### The distance to the site's neighbours and change in volume per atom of point defects in crystals that contain molybdenum

Collected here are the distance to the site's neighbours and change in volume per atom of 9 point defects in crystals that contain molybdenum, as obtained from PBE calculations in the unnamed plane-wave code.

| crystal | crystal structure | defect | mean distance to neighbours (Å) | change in volume (%) |
|---|---|---|---|---|
| PtIrMo6 | Pm-3 | Ag-doped, cell of 32 atoms | 2.811 | 0.25 |
| NbAl10Mo | R-3 | Si-doped, cell of 48 atoms | 2.807 | -0.43 |
| LaMo6S8 | R-3 | Cl-doped, cell of 30 atoms | 2.591 | 1.19 |
| GaMo4S8 | F-43m | Ru-doped, cell of 26 atoms | 2.578 | -0.91 |
| FeMoAs2 | Pmn2_1 | 12.5% W | 2.559 | 0.11 |
| Mo5B6 | Cmmm | 10% V | 2.324 | -1.12 |
| Ga2MoO6 | P4_2/mnm | Hg-doped, cell of 36 atoms | 2.234 | 3.22 |
| W2MoN3 | R32 | 25% Ta | 2.203 | 0.96 |
| K2RuMoO6 | P4/mmm | Ga-doped, cell of 40 atoms | 2.025 | 0.23 |

Comparing distance to the site's neighbours with change in volume per atom across the table reveals no clear pattern. Close in distance to the site's neighbours (2.234 Å and 2.203 Å), the crystals Hg-doped Ga2MoO6 and W2MoN3 with 25% Ta are far apart in change in volume per atom, at 3.22 % and 0.96 %. The distance to the site's neighbours spans from 2.025 Å for Ga-doped K2RuMoO6 up to 2.811 Å for Ag-doped PtIrMo6.